Table of minimum direct gap, electron affinity and ionisation energy for films with (110) faces

Listed below are 7 films with (110) faces with their minimum direct gap, electron affinity and ionisation energy, all calculated in Quantum ESPRESSO 7.5 with PBEsol. Relaxation of the crystal structures was done first, with LDA.

```
crystal       crystal structure                    film  minimum direct gap (eV)  electron affinity (eV)  ionisation energy (eV)
In2SbP(110)                   –   9 Å, P at the surface                     0.55                    4.33                    4.87
In2SbAs(110)                  –  9 Å, As at the surface                     0.67                    4.07                    4.74
InSb(110)                     –  9 Å, Sb at the surface                     0.86                    3.85                    4.57
GaN(110)                      –  8 Å, Ga at the surface                     1.73                    4.12                    5.74
TiO2(110)              I4_1/amd                   6.6 Å                     2.24                    4.23                    6.47
SiO2(110)                C222_1                  12.9 Å                     2.38                    4.44                    6.83
KNaH2(110)               P4/mmm                  15.4 Å                     2.77                    1.09                    3.63
```

In most cases, a crystal with a higher ionisation energy also has a larger electron affinity. GaN(110) has a higher ionisation energy than In2SbP(110) (5.74 eV against 4.87 eV). Its electron affinity, at 4.12 eV, is nevertheless smaller than the 4.33 eV of In2SbP(110). The ionisation energy ranges from 3.63 eV for KNaH2(110) to 6.83 eV for SiO2(110).